Computed values for films with (11-20) faces that contain tellurium: surface energy and mean nearest-neighbour distance

This table gives calculated values of the surface energy and mean nearest-neighbour distance for 16 films with (11-20) faces that contain tellurium. The calculations were carried out with MACE-MPA-0 in MACE.

```
crystal             crystal structure    film  surface energy (J/m²)  mean nearest-neighbour distance (Å)
TeO3(11-20)                      R-3c  10.1 Å                  0.868                                 1.92
YTe(11-20)                  NiAs type   6.4 Å                  0.667                                 3.01
PtTeSe(11-20)                    P3m1   5.9 Å                  0.664                                 2.52
FeTe(11-20)                 NiAs type   6.0 Å                  0.649                                 2.55
Pb2TeSe(11-20)                   R-3m   6.8 Å                  0.392                                 3.06
MnFeTe2(11-20)                  P-3m1   8.3 Å                  0.391                                 2.65
MnCoTeSe(11-20)                  P3m1   8.0 Å                  0.349                                 2.46
SnPbTeS(11-20)                    R3m   6.6 Å                  0.318                                 2.77
Zn5TeSe2S2(11-20)                 R3m   6.0 Å                  0.272                                 2.39
MgCdTe2(11-20)                    R3m   9.3 Å                  0.233                                 2.79
Ge3Sn2Te4Se(11-20)                R3m   8.5 Å                  0.201                                 2.80
Cd3Te2Se(11-20)                  P3m1   6.9 Å                  0.193                                 2.73
AgSbTeSe(11-20)                  P3m1   8.5 Å                  0.168                                 2.72
HgZnTe2(11-20)                    R3m  11.1 Å                  0.107                                 2.70
CdHg2Te2Se(11-20)                P3m1   4.6 Å                  0.097                                 2.72
Be2Cd2TeS3(11-20)                P3m1   3.9 Å                  0.015                                 2.25
```

For the crystals listed, the mean nearest-neighbour distance and the surface energy appear to vary independently of each other.